This table covers 14 iron vacancies. Their density of states near the Fermi level, outward shift of the neighbours and maximum shift of a host atom were calculated in VASP at the PBEsol level.

| crystal | crystal structure | defect | DOS within 0.4 eV of the Fermi level (states/eV per atom) | mean outward shift of neighbours (Å) | max. shift of a host atom (Å) |
|---|---|---|---|---|---|
| Li3FeN2 | Ibam | Fe vacancy, cell of 23 atoms | 0.336 | 0.151 | 0.4 |
| GeFe2O4 | spinel | Fe vacancy, cell of 27 atoms | 0.337 | 0.092 | 0.2 |
| LiFeAs | P4/nmm | Fe vacancy, cell of 23 atoms | 0.617 | −0.092 | 0.1 |
| Fe5Co3 | Im-3m | Fe vacancy (next to 8 Fe), cell of 31 atoms | 0.678 | −0.070 | 0.1 |
| CaFe2As2 | I4/mmm | Fe vacancy, cell of 24 atoms | 0.691 | −0.159 | 0.2 |
| AlFe3H | Pm-3m | Fe vacancy, cell of 39 atoms | 0.743 | −0.360 | 0.4 |
| Fe3Ge | Cu3Au type | Fe vacancy, cell of 31 atoms | 0.825 | −0.034 | 0.1 |
| FeNi6Sb | P4/mmm | Fe vacancy, cell of 31 atoms | 0.890 | −0.022 | 0.1 |
| Fe2CoNi | P4/mmm | Fe vacancy, cell of 31 atoms | 0.915 | −0.064 | 0.2 |
| YScFe4 | F-43m | Fe vacancy, cell of 23 atoms | 1.044 | 0.074 | 0.1 |
| Fe3Ni | Fm-3m | Fe vacancy (next to 4 Fe and 4 Ni), cell of 31 atoms | 1.064 | −0.049 | 0.1 |
| FePt | P4/mmm | Fe vacancy, cell of 31 atoms | 1.106 | −0.022 | 0.0 |
| Zr2Fe | I4/mcm | Fe vacancy, cell of 23 atoms | 1.181 | 0.020 | 0.0 |
| MnFe3 | P4/mmm | Fe vacancy (next to 8 Fe), cell of 31 atoms | 1.313 | −0.059 | 0.1 |

The highest density of states near the Fermi level in the table belongs to the Fe vacancy in MnFe3 (1.313 states/eV per atom), the lowest to the Fe vacancy in Li3FeN2 (0.336 states/eV per atom). As the maximum shift of a host atom rises, the density of states near the Fermi level mostly drops, though not in every case. Compare the Fe vacancy in Fe2CoNi and the Fe vacancy in LiFeAs: the Fe vacancy in Fe2CoNi has the larger maximum shift of a host atom, 0.2 Å against 0.1 Å, yet its density of states near the Fermi level of 0.915 states/eV per atom is higher than the 0.617 states/eV per atom found for the Fe vacancy in LiFeAs.